The surface energy, minimum direct gap, ionisation energy and electron affinity of films with (010) faces, as calculated

Below are the surface energy, minimum direct gap, ionisation energy and electron affinity of 11 films with (010) faces, all calculated with PBEsol in Quantum ESPRESSO.

| crystal | crystal structure | film | surface energy (J/m²) | minimum direct gap (eV) | ionisation energy (eV) | electron affinity (eV) |
|---|---|---|---|---|---|---|
| SrCl2(010) | Pnnm | 6.6 Å | 0.3 | 5.168 | 7.540 | 2.39 |
| BaHfAg2O4(010) | C2/m | 6.8 Å | 0.4 | 2.186 | 4.815 | 2.64 |
| Li2PdO2(010) | Immm | 7.6 Å | 0.7 | 1.354 | 4.044 | 3.07 |
| Mg4TeSe3(010) | Cm | 4.3 Å | 0.4 | 2.978 | 6.198 | 3.25 |
| RbInBr4(010) | P2_1/c | 3.6 Å | 0.2 | 2.485 | 6.318 | 3.95 |
| Ga3InAs2P2(010) | Cm | 8.0 Å | 0.7 | 1.433 | 5.136 | 4.07 |
| CuAsS(010) | Pnma | 5.6 Å | 0.5 | 0.871 | 4.959 | 4.09 |
| NbGaO4(010) | Cmmm | 6.7 Å | 0.2 | 2.904 | 7.294 | 4.39 |
| Al2B2SbAs3(010) | Cm | 7.4 Å | 0.7 | 0.840 | 4.875 | 4.48 |
| AlGa2In2P5(010) | Imm2 | 6.0 Å | 0.9 | 0.652 | 5.205 | 5.02 |
| GeSnO4(010) | P2_1/c | 4.9 Å | 1.3 | 1.351 | 7.564 | 6.24 |

In terms of minimum direct gap, the range runs from 0.652 eV for AlGa2In2P5(010) up to 5.168 eV for SrCl2(010). On the whole, the minimum direct gap falls as the surface energy rises in this table. Li2PdO2(010) doesn't follow this. Its surface energy is higher than that of CuAsS(010) (0.7 J/m² against 0.5 J/m²), yet its minimum direct gap, 1.354 eV, is larger than the 0.871 eV of CuAsS(010). On average, the minimum direct gap is 1.048 eV for the 3 crystals that contain arsenic and 2.385 eV for the others.